The following 15 sheets that contain sulfur are shown with ionisation energy and minimum direct gap. The calculations used rev-vdW-DF2 and were run in VASP.

```
crystal             form  ionisation energy (eV)  minimum direct gap (eV)
WMoTe2S2        3 layers                   5.144                    1.200
PtSn2S6         2 layers                   6.454                    1.612
W2TeS3          2 layers                   4.516                    1.495
Bi2S2O      single layer                   5.277                    0.967
As2S3       single layer                   5.953                    2.182
SnPS3           3 layers                   5.865                    1.701
ZrHf4S10        2 layers                   6.500                    1.108
HfSeS           2 layers                   5.910                    0.631
ZrHfSn2S8   single layer                   6.761                    1.537
Bi2S3           3 layers                   6.211                    0.646
ZrSnS4          2 layers                   6.688                    0.696
Pt2SnSe4S2      2 layers                   5.884                    1.141
ZrS3        single layer                   6.143                    1.180
PdPtS4          2 layers                   5.766                    0.685
CoSbS3      single layer                   5.389                    0.268
```

No clear link between ionisation energy and minimum direct gap appears in these data. As2S3 and Pt2SnSe4S2 nearly match in ionisation energy, at 5.953 eV and 5.884 eV. They differ clearly in minimum direct gap, at 2.182 eV and 1.141 eV.